## Comparing crystals of two elements by elastic constant C44, minimum direct gap and longitudinal speed of sound

This page gives calculated elastic constant C44, minimum direct gap and longitudinal speed of sound for 6 crystals of two elements. The calculations were done in the unnamed code at the r2SCAN+D3(BJ)-ATM level.

```
crystal,C44 (GPa),minimum direct gap (eV),longitudinal speed of sound (km/s)
SiO2 (rutile),260,6.60,12.032
GeO2 (rutile),160,2.58,8.542
SnO2 (rutile),100,1.82,7.027
RuSe2 (Pa-3),86,0.81,6.012
InP (zinc blende),46,1.09,4.950
InAs (zinc blende),39,0.15,4.196
```

Sorted by elastic constant C44, the crystals stand in exactly the same order as sorted by longitudinal speed of sound, without exception. The longitudinal speed of sound decreases steadily as we step down the group: SiO2 12.032 km/s, GeO2 8.542 km/s, SnO2 7.027 km/s.